**A table of density of states near the Fermi level and work function for films with (100) faces**

Here we look at 10 films with (100) faces. For each one, r2SCAN calculations in VASP gave the density of states near the Fermi level and work function shown in the table. Before these calculations, the structures had been relaxed with a different method, PBEsol.

```
crystal       crystal structure                    film  DOS within 0.2 eV of the Fermi level (states/eV per atom)  work function (eV)
CoSbS(100)               Pmn2_1                   7.2 Å                                                        0.6                4.88
TaNbC2(100)                C2/m                   4.4 Å                                                        0.3                3.15
CoNiSi4(100)               Pmmn                   5.6 Å                                                        0.5                5.00
RuO2(100)              P4_2/mnm                   4.5 Å                                                        0.9                5.53
ZrAl3(100)               I4/mmm                  10.0 Å                                                        0.4                4.33
YNi2B2C(100)             I4/mmm                   7.0 Å                                                        0.4                4.10
NbPSe(100)                 Immm                   5.1 Å                                                        0.6                4.55
MnAlGe(100)                   –  8 Å, Mn at the surface                                                        0.4                4.67
InNi2Sb(100)             Pmn2_1                   5.7 Å                                                        0.6                4.62
TiCoSi(100)                Pnma                  12.1 Å                                                        0.8                4.90
```

RuO2(100) has the highest density of states near the Fermi level, 0.9 states/eV per atom, and TaNbC2(100) the lowest, 0.3 states/eV per atom. Where the work function is larger, the density of states near the Fermi level is usually higher too. One pair that goes against it is CoNiSi4(100) (work function 5.00 eV, density of states near the Fermi level 0.5 states/eV per atom) and CoSbS(100) (work function 4.88 eV, density of states near the Fermi level 0.6 states/eV per atom). CoNiSi4(100) has the larger work function, yet its density of states near the Fermi level is lower.